### Films with (110) faces that contain cobalt and their surface energy, density of states near the Fermi level and maximum atomic spin moment

I ran 11 films with (110) faces that contain cobalt through VASP at the PBE level. The table gives their surface energy, density of states near the Fermi level and maximum atomic spin moment.

| crystal | crystal structure | film | surface energy (J/m²) | DOS within 0.2 eV of the Fermi level (states/eV per atom) | max. spin moment of an atom (μB) |
|---|---|---|---|---|---|
| CoCu2(110) | fluorite | 5.9 Å | 1.1 | 1.148 | 1.74 |
| MnFeCoNi(110) | P4mm | 6.1 Å | 2.0 | 0.741 | 3.65 |
| CoGe(110) | CsCl type | 8.3 Å | 0.6 | 0.736 | 0.64 |
| MnCoNiPd(110) | Pmm2 | 6.5 Å | 1.6 | 0.945 | 3.82 |
| Co(110) | fcc | 16.2 Å | 2.4 | 1.199 | 1.84 |
| Fe2CoNi(110) | Pmmm | 4.1 Å | 2.0 | 1.057 | 2.88 |
| Ti2MnCo(110) | P4/mmm | 4.2 Å | 2.2 | 1.224 | 2.06 |
| Co3Ir(110) | Cmc2_1 | 8.7 Å | 2.7 | 1.268 | 1.93 |
| ZnFeCo2(110) | P4/mmm | 6.1 Å | 2.0 | 1.003 | 2.78 |
| ScTaCo2(110) | P4/mmm | 13.1 Å | 1.7 | 0.810 | 0.86 |
| HfCo(110) | CsCl type | 4.5 Å | 1.6 | 0.810 | 0.00 |

CoGe(110) has the lowest density of states near the Fermi level here, 0.736 states/eV per atom. At the other end is Co3Ir(110), with 1.268 states/eV per atom. Crystals with a higher surface energy mostly have a higher density of states near the Fermi level as well. It's a tendency, not a rule. It doesn't hold for every pair. MnFeCoNi(110) has a surface energy of 2.0 J/m² and CoCu2(110) one of 1.1 J/m². Still, the density of states near the Fermi level of MnFeCoNi(110) (0.741 states/eV per atom) is lower than that of CoCu2(110) (1.148 states/eV per atom).